Calculated degree of spin polarisation near the Fermi level and net spin moment per atom for crystals of space group P4/mmm

The numbers below are calculated, not measured. They give degree of spin polarisation near the Fermi level and net spin moment per atom for 16 crystals of space group P4/mmm, from r2SCAN+rVV10 runs in VASP 6.6.1. The structures were relaxed with PBE before these calculations. The mean atomic mass isn't a calculated result. It follows from the formula.

```json
[
  {"crystal": "NbCr3N4", "mean atomic mass (u)": 38.12, "degree of spin polarisation (%)": 3, "net moment per atom (μB)": 1.0},
  {"crystal": "MnPt", "mean atomic mass (u)": 125.01, "degree of spin polarisation (%)": 3, "net moment per atom (μB)": 2.3},
  {"crystal": "Ru6SiGe", "mean atomic mass (u)": 88.39, "degree of spin polarisation (%)": 14, "net moment per atom (μB)": 0.7},
  {"crystal": "MnPd", "mean atomic mass (u)": 80.68, "degree of spin polarisation (%)": 16, "net moment per atom (μB)": 2.3},
  {"crystal": "MnNi", "mean atomic mass (u)": 56.82, "degree of spin polarisation (%)": 33, "net moment per atom (μB)": 2.4},
  {"crystal": "CoCu2Ag", "mean atomic mass (u)": 73.47, "degree of spin polarisation (%)": 44, "net moment per atom (μB)": 0.5},
  {"crystal": "AlNi6Ru", "mean atomic mass (u)": 60.03, "degree of spin polarisation (%)": 44, "net moment per atom (μB)": 0.7},
  {"crystal": "MnAl", "mean atomic mass (u)": 40.96, "degree of spin polarisation (%)": 48, "net moment per atom (μB)": 1.3},
  {"crystal": "NbFeSn2O6", "mean atomic mass (u)": 48.22, "degree of spin polarisation (%)": 48, "net moment per atom (μB)": 0.5},
  {"crystal": "AlFeNi6", "mean atomic mass (u)": 54.37, "degree of spin polarisation (%)": 53, "net moment per atom (μB)": 0.8},
  {"crystal": "FeNi", "mean atomic mass (u)": 57.27, "degree of spin polarisation (%)": 57, "net moment per atom (μB)": 1.8},
  {"crystal": "BaSrRu2O6", "mean atomic mass (u)": 52.31, "degree of spin polarisation (%)": 61, "net moment per atom (μB)": 0.4},
  {"crystal": "La2TiFeO6", "mean atomic mass (u)": 47.75, "degree of spin polarisation (%)": 66, "net moment per atom (μB)": 0.4},
  {"crystal": "Ba2RuSnO6", "mean atomic mass (u)": 59.04, "degree of spin polarisation (%)": 69, "net moment per atom (μB)": 0.2},
  {"crystal": "YTiAl2O6", "mean atomic mass (u)": 28.67, "degree of spin polarisation (%)": 100, "net moment per atom (μB)": 0.1},
  {"crystal": "LuTiAl2O6", "mean atomic mass (u)": 37.28, "degree of spin polarisation (%)": 100, "net moment per atom (μB)": 0.1}
]
```

I split the table. The 4 crystals that contain manganese average 2.1 μB in net spin moment per atom. The remaining ones average 0.6 μB. There is a rough inverse trend. A larger net spin moment per atom mostly comes with a lower degree of spin polarisation near the Fermi level. Compare FeNi with Ru6SiGe. FeNi has a larger net spin moment per atom (1.8 μB against 0.7 μB). Its degree of spin polarisation near the Fermi level, though, is higher: 57 % against 14 %. MnNi does not follow the tendency either, compared with NbCr3N4. Its net spin moment per atom is larger, at 2.4 μB against 1.0 μB. Its degree of spin polarisation near the Fermi level is higher, though, at 33 % against 3 %.